The table lists the distance to the site's neighbours and change in volume per atom of 15 point defects in crystals that contain nickel, calculated with r2SCAN in the unnamed plane-wave code.

| crystal | crystal structure | defect | mean distance to neighbours (Å) | change in volume (%) |
|---|---|---|---|---|
| MgTiNi2Sb2 | I-42d | 6.25% Te | 2.838 | 0.12 |
| ZnNiSn2 | P-3m1 | 11.1% Ag, −2% biaxial strain in the (0001) plane | 2.791 | 0.96 |
| Ti4NiRu5 | P4/mmm | 20% Fe | 2.740 | -1.15 |
| NbAl2Ni | I-4m2 | 11.1% Ta | 2.724 | -0.04 |
| Ni3Au3Sn2 | R-3m | 16.7% Zn | 2.628 | -2.19 |
| NiPdGe | P4/nmm | 12.5% Fe | 2.601 | 0.09 |
| NiSi | Pnma | Ag-doped, cell of 32 atoms | 2.581 | 2.53 |
| NiPd2PtGe4 | Pm | 12.5% As | 2.543 | 0.88 |
| Ni2AgSn | R-3m | 12.5% Cu, +1.6% biaxial strain in the (111) plane | 2.540 | -0.48 |
| MnZnNi6 | P4/mmm | Cu-doped, cell of 32 atoms | 2.483 | -0.28 |
| Al2NiRu | Heusler | Si-doped, cell of 32 atoms | 2.480 | -0.42 |
| HfCoNiSi2 | C2/m | Ga-doped, cell of 30 atoms | 2.319 | 0.73 |
| NiSnF6 | R-3 | In-doped, cell of 32 atoms | 2.077 | -0.23 |
| BaNiO2 | Cmcm | Al-doped, cell of 32 atoms | 1.847 | 0.35 |
| Ni3TeO6 | R3 | S-doped, cell of 40 atoms | 1.720 | -2.67 |

The data give no clear link between the change in volume per atom and the distance to the site's neighbours. At the extremes of change in volume per atom lie Ag-doped NiSi, with 2.53 %, and S-doped Ni3TeO6, with -2.67 %.